**Ionisation energy and minimum direct gap of films that contain germanium: calculated values**

Calculations with PBEsol in GPAW 26.7.0 gave the ionisation energy and minimum direct gap of 9 films that contain germanium, which the table reports. Structural relaxation was done in advance, with PBE.

<table>
<tr><th>crystal</th><th>crystal structure</th><th>film</th><th>ionisation energy (eV)</th><th>minimum direct gap (eV)</th></tr>
<tr><td>GeSnO4(010)</td><td>P2_1/c</td><td>9.4 Å</td><td>7.992</td><td>1.5</td></tr>
<tr><td>Si2GeC(100)</td><td>Pmn2_1</td><td>3.4 Å</td><td>4.856</td><td>1.0</td></tr>
<tr><td>GeSn(11-20)</td><td>R-3m</td><td>4.4 Å, H-capped</td><td>4.871</td><td>1.7</td></tr>
<tr><td>SiGe(10-10)</td><td>wurtzite</td><td>10.3 Å, H-capped</td><td>4.297</td><td>0.9</td></tr>
<tr><td>Ge2N2O(010)</td><td>Cmc2_1</td><td>8.8 Å</td><td>6.504</td><td>1.6</td></tr>
<tr><td>TiGeO4(010)</td><td>Cmmm</td><td>13.0 Å</td><td>7.809</td><td>1.2</td></tr>
<tr><td>MgGeO3(0001)</td><td>R-3</td><td>9.3 Å</td><td>5.847</td><td>3.8</td></tr>
<tr><td>GeSn2Te2Se(11-20)</td><td>P3m1</td><td>8.7 Å</td><td>4.694</td><td>0.8</td></tr>
<tr><td>Ge2Sb2Te5(010)</td><td>Cm</td><td>12.2 Å</td><td>4.512</td><td>0.6</td></tr>
</table>

- The ionisation energy is highest for GeSnO4(010), at 7.992 eV, and lowest for SiGe(10-10), at 4.297 eV.
- As a tendency, the crystals with the larger minimum direct gaps also have the higher ionisation energies.
- GeSn(11-20) and TiGeO4(010) depart from this tendency. The minimum direct gap of GeSn(11-20) is larger (1.7 eV against 1.2 eV), but its ionisation energy is lower (4.871 eV against 7.809 eV).
- A mean ionisation energy of 7.038 eV is found for the 4 crystals that contain oxygen, compared with 4.646 eV for the rest.